This entry covers 15 crystals that contain oxygen. Their formation energy, volume per atom and maximum atomic spin moment were calculated with PBE+U, using VASP 6.6.1. The column of mean atomic mass comes from the formula, not from the calculations.

\begin{tabular}{lrrrr}
\hline
crystal & formation energy (eV/atom) & mean atomic mass (u) & volume per atom (Å³) & max. spin moment of an atom (μB) \\
\hline
BaLa3Cr4O12 (Pm) & -3.02 & 48 & 12.3 & 2.86 \\
Mg2NiIrO6 (P2\_1/c) & -1.89 & 40 & 10.3 & 1.70 \\
NaTaFeO4 (P4\_322) & -2.58 & 46 & 12.7 & 3.73 \\
Mg2Mn3O8 (Pmn2\_1) & -2.26 & 26 & 10.6 & 3.12 \\
Cr2Ga3AgO8 (Pmna) & -1.80 & 39 & 11.3 & 3.04 \\
Gd3YV4O16 (C222) & -3.18 & 43 & 14.2 & 6.84 \\
NiAg2GeO4 (Pc) & -1.17 & 51 & 14.1 & 1.79 \\
Cr5TlO8 (Pmna) & -1.93 & 42 & 12.0 & 3.71 \\
TiCrBiO5 (C2/m) & -2.36 & 49 & 15.2 & 2.93 \\
Na2NbNi3O8 (R-3m) & -1.64 & 32 & 12.0 & 1.51 \\
CaYMn2O6 (Pmn2\_1) & -2.79 & 33 & 11.2 & 3.62 \\
MgCr3O7 (R-3) & -2.16 & 27 & 11.5 & 2.22 \\
Cr3Cd2O8 (P-1) & -1.84 & 39 & 12.0 & 2.10 \\
MgVCoO4 (Pnma) & -2.22 & 28 & 10.2 & 2.67 \\
SrCo3O4 (P1) & -1.58 & 41 & 12.3 & 2.62 \\
\hline
\end{tabular}

- The maximum atomic spin moment ranges from 1.51 μB for Na2NbNi3O8 to 6.84 μB for Gd3YV4O16.
- The maximum atomic spin moment tends to fall as the formation energy rises. Some crystals do not follow this.
- Cr5TlO8 and BaLa3Cr4O12 do not fit the tendency. The formation energy is −1.93 eV/atom for Cr5TlO8 and −3.02 eV/atom for BaLa3Cr4O12. The maximum atomic spin moment is 3.71 μB for Cr5TlO8 and 2.86 μB for BaLa3Cr4O12, so the maximum atomic spin moment of Cr5TlO8 is larger.
- The mean maximum atomic spin moment is 1.67 μB for the 3 crystals that contain nickel. It is 3.29 μB for the remaining ones.